### Computed Fermi velocity, density and formation energy for a set of crystals that contain germanium

For 8 crystals that contain germanium, the Fermi velocity, density and formation energy were calculated with LDA using GPAW. The results are given in the table below.

```
crystal      structure  mean Fermi velocity (×10⁵ m/s)  density (g/cm³)  formation energy (eV/atom)
SiGe         NiAs type                          10.981            4.813                      0.2902
Ge3Pb             P3m1                           4.662            6.766                      0.2049
Cu2AgGe        Heusler                          10.110            9.458                      0.0932
InAuGe    half-Heusler                           9.254           10.080                      0.0737
PtSiGe    half-Heusler                           8.751            9.932                     −0.0351
RuMoGe           P-6m2                           5.350           10.672                     −0.1940
MnCoRhGe         F-43m                           4.414            9.842                     −0.2089
NbRuGe           P-6m2                           5.778           10.001                     −0.4298
```

When the crystals were compared pairwise, the one with the higher density usually had the lower formation energy. For InAuGe and MnCoRhGe, the relation was reversed: InAuGe had the higher density (10.080 g/cm³, compared with 9.842 g/cm³), yet its formation energy (0.0737 eV/atom) was higher than that of MnCoRhGe (−0.2089 eV/atom).

RuMoGe and NbRuGe were also an exception: RuMoGe had the higher density (10.672 g/cm³ against 10.001 g/cm³), yet its formation energy was higher than that of NbRuGe (−0.1940 eV/atom against −0.4298 eV/atom). Although the density of InAuGe (10.080 g/cm³) was close to that of NbRuGe (10.001 g/cm³), the formation energy differed markedly, at 0.0737 eV/atom against −0.4298 eV/atom.